**Crystals of space group R3m: bulk modulus, elastic constant C13 and shear modulus**

Calculated bulk modulus, elastic constant C13 and shear modulus for 8 crystals of space group R3m are given in the table. The calculations used PET-MAD-S 1.6+D3(BJ) as implemented in UPET.

| crystal | bulk modulus (GPa) | C13 (GPa) | shear modulus (GPa) |
|---|---|---|---|
| LiGaTeS | 36.48 | 17.15 | 16.23 |
| Zn3Be2SeS4 | 80.44 | 43.49 | 41.14 |
| AlGa3In3P7 | 74.36 | 39.61 | 39.47 |
| MoSeS | 45.61 | 8.04 | 37.16 |
| NaGaTeS | 28.84 | 17.13 | 6.21 |
| Cd7Se3S4 | 57.26 | 42.53 | 14.79 |
| Hg2TeSe | 43.57 | 32.23 | 11.64 |
| KGaTeS | 28.20 | 16.26 | 15.96 |

Of the crystals listed, Zn3Be2SeS4 has the highest bulk modulus, at 80.44 GPa, while KGaTeS has the lowest, at 28.20 GPa. As a rule, though not without exceptions, a higher bulk modulus goes together with a higher elastic constant C13 in this table. One departure from the trend: MoSeS has a higher bulk modulus than LiGaTeS (45.61 GPa versus 36.48 GPa), while its elastic constant C13 is lower (8.04 GPa versus 17.15 GPa).